Crystals of two elements, computed bulk modulus, mean nearest-neighbour distance and Young's modulus

The table lists bulk modulus, mean nearest-neighbour distance and Young's modulus for 9 crystals of two elements. All values were calculated with r2SCAN in the unnamed code.

| crystal | structure | bulk modulus (GPa) | mean nearest-neighbour distance (Å) | Young's modulus (GPa) |
|---|---|---|---|---|
| BaS | rock salt | 45 | 3.213 | 65.1 |
| PtAs | NiAs type | 157 | 2.623 | 65.4 |
| PtBi | NiAs type | 119 | 2.826 | 91.5 |
| PtSb | NiAs type | 138 | 2.770 | 93.5 |
| TaAs | rock salt | 167 | 2.619 | 150.9 |
| CeO2 | fluorite | 192 | 2.354 | 206.5 |
| CoSi2 | fluorite | 197 | 2.301 | 207.1 |
| HfN | zinc blende | 204 | 2.119 | 241.4 |
| WMo3 | Fm-3m | 284 | 2.733 | 350.8 |

A higher Young's modulus mostly goes with a higher bulk modulus. PtBi does not follow this. Its Young's modulus is higher than that of PtAs, 91.5 GPa against 65.4 GPa. Yet its bulk modulus is lower: 119 GPa against 157 GPa. Of the crystals in the table, 3 contain platinum. Mean Young's modulus of this group: 83.5 GPa. Mean Young's modulus of the others: 203.6 GPa. For BaS and PtAs, the Young's modulus is close: 65.1 GPa and 65.4 GPa. The bulk modulus, however, is 45 GPa for BaS and 157 GPa for PtAs.